We report the shear modulus, longitudinal speed of sound and elastic constant C12 of 14 crystals of three elements, calculated at the r2SCAN level with the unnamed plane-wave code.

<table>
<tr><th>crystal</th><th>shear modulus (GPa)</th><th>longitudinal speed of sound (km/s)</th><th>C12 (GPa)</th></tr>
<tr><td>BaPbO3 (cubic perovskite)</td><td>71.8</td><td>5.12</td><td>63.1</td></tr>
<tr><td>NaBiSe2 (R-3m)</td><td>23.8</td><td>3.41</td><td>22.9</td></tr>
<tr><td>MgIn2O4 (spinel)</td><td>65.1</td><td>6.30</td><td>114.8</td></tr>
<tr><td>Al4Ni3Ag (P4/mmm)</td><td>68.8</td><td>6.26</td><td>134.6</td></tr>
<tr><td>CsSnI3 (cubic perovskite)</td><td>8.8</td><td>2.60</td><td>5.3</td></tr>
<tr><td>MgHgTe2 (R3m)</td><td>13.5</td><td>3.14</td><td>30.5</td></tr>
<tr><td>HfZn3Al3 (R-3m)</td><td>55.5</td><td>5.18</td><td>48.3</td></tr>
<tr><td>MoSiGe (P4/nmm)</td><td>169.1</td><td>7.39</td><td>110.6</td></tr>
<tr><td>GaInO3 (R3c)</td><td>81.5</td><td>6.48</td><td>167.3</td></tr>
<tr><td>NbIrRu2 (P4/mmm)</td><td>159.6</td><td>6.12</td><td>240.7</td></tr>
<tr><td>ZnBe3Se4 (P-43m)</td><td>47.1</td><td>5.50</td><td>53.4</td></tr>
<tr><td>K4CdAs2 (R-3m)</td><td>7.8</td><td>3.21</td><td>9.4</td></tr>
<tr><td>ThNCl (P4/nmm)</td><td>44.8</td><td>4.32</td><td>61.5</td></tr>
<tr><td>CuAgSn2 (P-3m1)</td><td>29.6</td><td>3.75</td><td>65.2</td></tr>
</table>

In broad terms, the shear modulus tends to be higher where the longitudinal speed of sound is higher. MgIn2O4 and BaPbO3 run counter to this tendency. The longitudinal speed of sound of MgIn2O4 (6.30 km/s) exceeds that of BaPbO3 (5.12 km/s), whereas the shear modulus of MgIn2O4 (65.1 GPa) is lower than that of BaPbO3 (71.8 GPa).